**Calculated formation energy, mean nearest-neighbour distance and density of states near the Fermi level of crystals of space group P-3m1**

The formation energy, mean nearest-neighbour distance and density of states near the Fermi level of 11 crystals of space group P-3m1 appear in the table that follows. They come from calculations with HSE06, carried out in the unnamed plane-wave code.

```json
[
  {"crystal": "Al3CoNi2", "formation energy (eV/atom)": -0.57, "mean nearest-neighbour distance (Å)": 2.434, "DOS within 0.2 eV of the Fermi level (states/eV per atom)": 0.493},
  {"crystal": "Y3Sb2S", "formation energy (eV/atom)": -1.64, "mean nearest-neighbour distance (Å)": 2.957, "DOS within 0.2 eV of the Fermi level (states/eV per atom)": 0.257},
  {"crystal": "Al3Cu2", "formation energy (eV/atom)": -0.17, "mean nearest-neighbour distance (Å)": 2.474, "DOS within 0.2 eV of the Fermi level (states/eV per atom)": 0.206},
  {"crystal": "In3Cu2", "formation energy (eV/atom)": -0.01, "mean nearest-neighbour distance (Å)": 2.735, "DOS within 0.2 eV of the Fermi level (states/eV per atom)": 0.339},
  {"crystal": "Ti3NO2", "formation energy (eV/atom)": -2.21, "mean nearest-neighbour distance (Å)": 2.100, "DOS within 0.2 eV of the Fermi level (states/eV per atom)": 0.323},
  {"crystal": "Ga3Cu2", "formation energy (eV/atom)": -0.06, "mean nearest-neighbour distance (Å)": 2.496, "DOS within 0.2 eV of the Fermi level (states/eV per atom)": 0.335},
  {"crystal": "Ta2Nb4C3", "formation energy (eV/atom)": -0.71, "mean nearest-neighbour distance (Å)": 2.182, "DOS within 0.2 eV of the Fermi level (states/eV per atom)": 0.205},
  {"crystal": "Al3Pd2", "formation energy (eV/atom)": -0.92, "mean nearest-neighbour distance (Å)": 2.538, "DOS within 0.2 eV of the Fermi level (states/eV per atom)": 0.206},
  {"crystal": "Nb3C2", "formation energy (eV/atom)": -0.65, "mean nearest-neighbour distance (Å)": 2.159, "DOS within 0.2 eV of the Fermi level (states/eV per atom)": 0.369},
  {"crystal": "Y3Mg2Al", "formation energy (eV/atom)": -0.28, "mean nearest-neighbour distance (Å)": 3.206, "DOS within 0.2 eV of the Fermi level (states/eV per atom)": 0.693},
  {"crystal": "Sc3Sb2S", "formation energy (eV/atom)": -1.39, "mean nearest-neighbour distance (Å)": 2.790, "DOS within 0.2 eV of the Fermi level (states/eV per atom)": 0.273}
]
```

The largest mean nearest-neighbour distance in the table belongs to Y3Mg2Al, at 3.206 Å, and the smallest to Ti3NO2, at 2.100 Å. The formation energy does not follow the mean nearest-neighbour distance in any obvious way here. Going down the group, the mean nearest-neighbour distance increases without a break: Al3Cu2 2.474 Å, Ga3Cu2 2.496 Å, In3Cu2 2.735 Å.